The table holds calculated density, volume per atom and formation energy. It covers 16 crystals that contain zinc. The method is PBEsol, and the program is Quantum ESPRESSO. The column of mean atomic mass comes from the chemical formula alone.

\begin{tabular}{lrrrr}
\hline
crystal & density (g/cm³) & mean atomic mass (u) & volume per atom (Å³) & formation energy (eV/atom) \\
\hline
Ba3Zn2Cd (P-3m1) & 5.5 & 109 & 33.174 & -0.1791 \\
ZnPdPb8 (C222) & 11.2 & 183 & 27.187 & -0.0213 \\
Zn2CdHgSe4 (P3m1) & 6.2 & 95 & 25.332 & -0.4868 \\
NaZnSb (P4/nmm) & 4.9 & 70 & 23.614 & -0.2846 \\
ZnAu2SiS4 (I-42m) & 6.4 & 77 & 19.975 & -0.3357 \\
SrZnPF (P4/nmm) & 4.8 & 51 & 17.612 & -1.9286 \\
MgZn3S4 (Pm-3m) & 4.5 & 44 & 16.152 & -0.7800 \\
Hf2ZnCuSi4 (P-4m2) & 8.3 & 75 & 14.982 & -0.5289 \\
TiZn2Pd (P4/mmm) & 8.3 & 71 & 14.330 & -0.3572 \\
LaZn3O4 (P-43m) & 5.8 & 50 & 14.178 & -1.7487 \\
ZnSiO3 (Amm2) & 3.6 & 28 & 13.040 & -2.2295 \\
Mn2ZnAl (P4/mmm) & 6.6 & 51 & 12.721 & -0.0735 \\
ZnO (R3m) & 5.7 & 41 & 11.787 & -1.4702 \\
ZnCdWMoO8 (P2) & 7.0 & 49 & 11.654 & -1.8655 \\
CaZnSi2O6 (C2/c) & 3.9 & 26 & 11.085 & -2.7113 \\
ZnGeN2 (R-3m) & 7.3 & 42 & 9.483 & 0.0624 \\
\hline
\end{tabular}

Crystals with a larger volume per atom mostly have a higher mean atomic mass as well. Compare MgZn3S4 with Mn2ZnAl. The volume per atom of MgZn3S4, 16.152 Å³, is larger than the 12.721 Å³ of Mn2ZnAl. The mean atomic mass of MgZn3S4, 44 u, is lower than the 51 u of Mn2ZnAl. This goes against the tendency.